The band gaps of 7 crystals that contain oxygen are listed below. They were computed with GPAW, using PBE+D3(BJ). The mean atomic mass is not a result of the calculations. It follows from the formula.

```
crystal  structure  mean atomic mass (u)  band gap (eV)
GaAgSeO        R3m                    68            0.0
P2Te2O      P4/nmm                    67            0.0
ZnSn5O6         Cm                    63            0.7
RuCl2O        Immm                    47            0.0
SbAsO4      P2_1/m                    43            3.1
MoO2      P6_3/mmc                    43            0.6
AlPO4        I-42m                    20            4.6
```

Most crystals with a larger band gap have a lower mean atomic mass. The rule is not strict. The tendency fails for ZnSn5O6 and RuCl2O. Of the two, ZnSn5O6 has the larger band gap, with 0.7 eV against 0.0 eV. But the mean atomic mass of ZnSn5O6 is higher: 63 u against 47 u.